# Change in volume per atom and distance to the site's neighbours of silver-doped crystals

This table gathers calculated values of change in volume per atom and distance to the site's neighbours for 7 silver-doped crystals. The calculations used LDA and were run in GPAW 26.7.0.

| crystal | crystal structure | defect | change in volume (%) | mean distance to neighbours (Å) |
|---|---|---|---|---|
| YCu4Pt | F-43m | Ag-doped, cell of 24 atoms | 1.84 | 2.5141 |
| Al6NiRu | P-6m2 | Ag-doped, cell of 32 atoms | 1.40 | 2.6933 |
| LiAl2Pd | Heusler | Ag-doped, cell of 32 atoms | 1.08 | 2.6415 |
| Li4Zn4AsP3 | P-43m | Ag-doped, cell of 24 atoms | 0.93 | 2.6823 |
| LiMg2Ga | Heusler | Ag-doped, cell of 32 atoms | 0.34 | 2.7789 |
| SnPbSe2 | R-3m | Ag-doped, cell of 28 atoms | -1.91 | 2.8681 |
| Pb3TeSeS | P3m1 | Ag-doped, cell of 24 atoms | -3.31 | 2.8312 |

At the two ends of the distance to the site's neighbours range sit Ag-doped SnPbSe2, with 2.8681 Å, and Ag-doped YCu4Pt, with 2.5141 Å. As a general tendency, the distance to the site's neighbours is smaller in crystals whose change in volume per atom is larger. Ag-doped Al6NiRu and Ag-doped LiAl2Pd go against this trend: Ag-doped Al6NiRu has the larger change in volume per atom of the two (1.40 % against 1.08 %), yet its distance to the site's neighbours is larger (2.6933 Å against 2.6415 Å).